The table brings together 10 crystals of space group C2/m and their volume per atom, Young's modulus, maximum zone-centre phonon frequency without LO shift and bulk modulus, every figure the result of a calculation with SevenNet-0, run in SevenNet 0.13.0.

| crystal | volume per atom (Å³) | Young's modulus (GPa) | max. phonon at Γ, no LO shift (cm⁻¹) | bulk modulus (GPa) |
|---|---|---|---|---|
| AlGaS3 | 19.29 | 83.1 | 366.76 | 72.72 |
| Nb2V2WMo | 16.28 | 91.7 | 220.71 | 195.37 |
| NaBiO3 | 15.80 | 62.8 | 529.02 | 52.25 |
| MoP2 | 14.69 | 124.1 | 349.55 | 174.16 |
| Co3NiIr2 | 12.16 | 190.5 | 268.80 | 234.41 |
| YSc6InN8 | 12.12 | 257.7 | 600.38 | 194.38 |
| FeCo4 | 11.06 | 163.8 | 244.16 | 186.58 |
| Sc2AlN3 | 10.57 | 310.6 | 765.07 | 239.29 |
| WMo2N3 | 10.27 | 360.2 | 705.24 | 364.02 |
| Mn4AlGaB4 | 9.30 | 172.5 | 722.76 | 208.94 |

For volume per atom, AlGaS3 sits at the upper end of the table with 19.29 Å³ and Mn4AlGaB4 at the lower end with 9.30 Å³. A larger volume per atom tends to go with a lower Young's modulus in this table. The comparison of Co3NiIr2 with FeCo4 goes against the trend. With 12.16 Å³ to 11.06 Å³, Co3NiIr2 has the larger volume per atom, but with 190.5 GPa to 163.8 GPa, its Young's modulus is the higher of the two. The 3 crystals that contain nitrogen have a mean volume per atom of 10.99 Å³, against 14.08 Å³ for the rest.